### Table of defect formation energy and maximum gap near the Fermi level for point defects in crystals that contain nitrogen

This table holds calculated values of the defect formation energy and maximum gap near the Fermi level for 6 point defects in crystals that contain nitrogen. All calculations used r2SCAN+D3(BJ) and were run in VASP.

| crystal | crystal structure | defect | defect formation energy (eV) | max. gap near the Fermi level (eV) |
|---|---|---|---|---|
| H6C6Br3N | P2_1/m | H vacancy (site 3 of 5), cell of 31 atoms | 2.698 | 2.275 |
| ZrBrN | Pmmn | N vacancy, cell of 23 atoms | 4.249 | 1.509 |
| Al2PN | R3m | P vacancy, cell of 51 atoms | 1.670 | 0.454 |
| AgNO2 | Imm2 | O vacancy, cell of 31 atoms | 2.297 | 0.600 |
| AlB2PN2 | Cm | P vacancy, cell of 35 atoms | 3.364 | 0.861 |
| ZrIN | R-3m | N vacancy, cell of 23 atoms | 3.544 | 1.023 |

At the top of the range in defect formation energy sits the N vacancy in ZrBrN with 4.249 eV, and at the bottom the P vacancy in Al2PN with 1.670 eV. The maximum gap near the Fermi level and the defect formation energy broadly follow each other in this table: where one is larger, the other is mostly higher. Compare the H vacancy in H6C6Br3N and the N vacancy in ZrIN: the H vacancy in H6C6Br3N has a larger maximum gap near the Fermi level, 2.275 eV against 1.023 eV, and still its defect formation energy of 2.698 eV is lower than the 3.544 eV of the N vacancy in ZrIN. The defects are neutral, and their energies are for atoms exchanged with the pure elements.